The 11 crystals of three elements in the table below were calculated with r2SCAN in VASP, and for each we give the density and band gap.

| crystal | density (g/cm³) | band gap (eV) |
|---|---|---|
| Rb2MnF6 (Fm-3m) | 3.74 | 3.58 |
| K2SnBr6 (Fm-3m) | 3.73 | 1.61 |
| CuSn2O3 (Cmm2) | 5.62 | 0.00 |
| LiAsCl6 (R-3) | 2.70 | 1.57 |
| InCu7O4 (P2/m) | 6.09 | 0.16 |
| CaLiSb (P4/nmm) | 3.71 | 1.17 |
| NiPtSi4 (P4/mmm) | 6.98 | 0.00 |
| TaNbAl6 (C2/m) | 5.77 | 0.00 |
| Hf4CN3 (Pm-3m) | 13.62 | 0.00 |
| ZnCd3S4 (Pm) | 4.62 | 1.74 |
| K3SiH7 (P4/mbm) | 1.66 | 3.53 |

As a rule, though not a strict one, the density decreases as the band gap increases. One exception is given by Rb2MnF6 and LiAsCl6: the band gap is larger for Rb2MnF6 (3.58 eV) than for LiAsCl6 (1.57 eV), while the density is higher for Rb2MnF6 (3.74 g/cm³) than for LiAsCl6 (2.70 g/cm³).